**Elemental crystals and their calculated Poisson's ratio, transverse speed of sound, elastic constant C12 and elastic constant C44**

The entries in the table are the Poisson's ratio, transverse speed of sound, elastic constant C12 and elastic constant C44 of 8 elemental crystals, computed with WC in Quantum ESPRESSO.

| crystal | structure | Poisson's ratio | transverse speed of sound (km/s) | C12 (GPa) | C44 (GPa) |
|---|---|---|---|---|---|
| La | fcc | 0.24 | 1.62 | 20.25 | 23.35 |
| Y | fcc | 0.25 | 2.27 | 31.94 | 34.21 |
| C | P6_3/mmc | 0.08 | 12.22 | 105.59 | 476.56 |
| V | bcc | 0.42 | 2.26 | 151.48 | 19.32 |
| Au | fcc | 0.44 | 1.11 | 165.71 | 35.06 |
| Ni | fcc | 0.30 | 3.39 | 183.31 | 146.52 |
| Pd | fcc | 0.38 | 2.14 | 183.82 | 82.91 |
| W | bcc | 0.29 | 2.83 | 211.28 | 148.13 |

Of the crystals listed, C has the highest transverse speed of sound, 12.22 km/s, and Au the lowest, 1.11 km/s. On the whole, the elastic constant C44 is higher where the transverse speed of sound is higher. V and Au go against this trend. V has the higher transverse speed of sound of the two (2.26 km/s against 1.11 km/s), yet its elastic constant C44, 19.32 GPa, is lower than that of Au, 35.06 GPa.